The table lists density, minimum direct gap and lattice parameter a for 10 crystals of space group P-3m1 that contain tellurium, calculated with PBEsol in VASP 6.6.1. The atomic mass column is taken from the formula and was not calculated.

```
crystal	density (g/cm³)	minimum direct gap (eV)	mean atomic mass (u)	a (Å)
MoTe2O9	5.07	0.67	41.3	5.35
W2TeO9	6.46	1.97	53.3	5.37
NaLiCu2Te2	5.59	0.92	68.7	4.30
SrCa2Te3	4.64	2.39	91.8	4.53
Sc2Ge2Te5	5.83	0.73	97.0	4.12
Y2Ge2Te5	5.92	0.90	106.8	4.25
Ba2GeTe3	5.59	0.57	121.7	4.65
Pb3TeSe2	8.37	0.35	151.2	4.40
Pb3Te2S	8.21	0.52	151.5	4.43
Pb6Te5Se	8.33	0.57	163.3	4.51
```

The minimum direct gap is largest for SrCa2Te3 and smallest for Pb3TeSe2, at 2.39 eV and 0.35 eV. Crystals with a higher mean atomic mass mostly have a smaller minimum direct gap. The comparison between SrCa2Te3 and MoTe2O9 breaks the pattern. The mean atomic mass is 91.8 u for SrCa2Te3 and 41.3 u for MoTe2O9, but the minimum direct gap of SrCa2Te3, 2.39 eV, is larger than the 0.67 eV found for MoTe2O9.